Computed surface energy and mean nearest-neighbour distance for films that contain phosphorus

The table below lists the surface energy and mean nearest-neighbour distance of 10 films that contain phosphorus. I calculated all values with PET-OMat-S in UPET.

```
crystal          crystal structure    film  surface energy (J/m²)  mean nearest-neighbour distance (Å)
In2SbP(11-20)                 P3m1   4.4 Å                   0.29                               2.5999
In3AsP2(110)                  P4mm   8.5 Å                   0.28                               2.5715
InP(10-10)                wurtzite  10.9 Å                   0.51                               2.5408
Al2In3P5(11-20)                R3m   8.1 Å                   0.62                               2.4495
TiCrP(10-10)                 P-62m   5.5 Å                   2.35                               2.3949
Cr2AsP(100)                 Pmn2_1   6.2 Å                   1.54                               2.3597
Mn2PtRuP2(100)              Pmn2_1   7.3 Å                   1.31                               2.3347
AlGa4AsP4(100)                Imm2   3.9 Å                   0.57                               2.3255
MnP(001)                      Pnma  11.6 Å                   1.87                               2.2752
B3AsP2(11-20)                 P3m1   9.8 Å                   1.66                               1.9543
```

Crystals with a larger mean nearest-neighbour distance mostly have a lower surface energy. Not every pair follows this. For TiCrP(10-10) the mean nearest-neighbour distance is 2.3949 Å and for AlGa4AsP4(100) it is 2.3255 Å, so TiCrP(10-10) has the larger mean nearest-neighbour distance, yet the surface energy of TiCrP(10-10), 2.35 J/m², is higher than that of AlGa4AsP4(100), 0.57 J/m². In this table TiCrP(10-10) has the highest surface energy, 2.35 J/m², and In3AsP2(110) the lowest, 0.28 J/m². I average the surface energy separately: 0.42 J/m² for the 4 crystals that contain indium, and 1.55 J/m² for the rest.